**Table of Poisson's ratio, transverse speed of sound, Young's modulus and formation energy for crystals of space group Cm**

This report covers 14 crystals of space group Cm. Their Poisson's ratio, transverse speed of sound, Young's modulus and formation energy were obtained from MACE-MPA-0 calculations carried out with MACE.

```
crystal       Poisson's ratio  transverse speed of sound (km/s)  Young's modulus (GPa)  formation energy (eV/atom)
Mg6Al3GaO12             0.367                             3.650                  121.0                       −2.72
Ti2SnPb3O9              0.282                             2.287                   98.7                       −2.17
Mg3ZnCd2O6              0.357                             2.594                   85.0                       −2.01
MgCuO2                  0.387                             2.650                   80.5                       −1.63
Sc3AlGaN5               0.256                             4.905                  286.6                       −1.37
Zn2CdHgS4               0.335                             2.035                   56.4                       −0.57
Co8Si7Ge                0.297                             3.573                  215.2                       −0.49
CdCu2SiSeS3             0.334                             2.328                   64.8                       −0.48
Al3GaInAs3P2            0.306                             2.989                   91.5                       −0.44
Al2Ga5InAs8             0.298                             2.531                   79.4                       −0.36
Al3Cu4AgPt2             0.345                             2.082                  107.0                       −0.35
ZnHg3Se4                0.352                             1.401                   37.3                       −0.32
Tl3AsSeS2               0.346                             0.767                   10.4                       −0.32
KTlAg6Se4               0.362                             1.117                   22.6                       −0.31
```

Among these crystals, Mg6Al3GaO12 has the lowest formation energy, −2.72 eV/atom, while KTlAg6Se4 has the highest formation energy, −0.31 eV/atom. Most crystals with a higher transverse speed of sound show a lower formation energy, but this holds as a tendency rather than a rule.

The tendency does not hold for Co8Si7Ge and Ti2SnPb3O9. The transverse speed of sound of Co8Si7Ge is higher, 3.573 km/s compared with 2.287 km/s, but its formation energy, −0.49 eV/atom, is higher than that of Ti2SnPb3O9, −2.17 eV/atom. The mean formation energy is −2.13 eV/atom among the 4 crystals that contain oxygen and −0.50 eV/atom among the rest.